Computed density, band gap, density of states near the Fermi level and volume per atom for crystals of three elements

Listed are 14 crystals of three elements with their density, band gap, density of states near the Fermi level and volume per atom, each calculated with rSCAN in GPAW.

```
crystal,density (g/cm³),band gap (eV),DOS within 0.2 eV of the Fermi level (states/eV per atom),volume per atom (Å³)
ZrNiGe2 (Pmn2_1),7.549,0.00,0.4,16.2
ScZnGe (P-62m),5.838,0.00,0.8,17.3
ZnAlAu (half-Heusler),8.812,0.00,0.3,18.2
ScAgSn (half-Heusler),6.632,0.00,0.1,22.7
MnRh2Sn (Heusler),10.233,0.00,0.3,15.4
VW2N3 (P-6m2),13.200,0.00,0.5,9.7
NbWMo2 (Heusler),12.059,0.00,0.5,16.1
SrIrAs (P6_3/mmc),8.432,0.00,0.8,23.3
KPdF3 (cubic perovskite),4.395,0.00,0.3,15.3
NbV2N3 (P-6),6.523,0.00,0.3,10.0
SrPtAs (P6_3/mmc),8.320,0.00,0.6,23.8
SrRhAs (P6_3/mmc),6.323,0.00,0.9,23.2
YInCu2 (Heusler),7.664,0.00,0.3,17.9
NiReP (half-Heusler),11.179,0.00,0.9,13.7
```

No clear relation between density and volume per atom emerges from the table. The relation used here is density = 1.6605 × mean atomic mass / volume per atom, with mass in u, volume in Å³ and density in g/cm³.

No crystal in the table exceeds the density of VW2N3 (13.200 g/cm³), and none falls below that of KPdF3 (4.395 g/cm³). Nearly equal in density (6.632 g/cm³ and 6.523 g/cm³), ScAgSn and NbV2N3 differ clearly in volume per atom (22.7 Å³ and 10.0 Å³).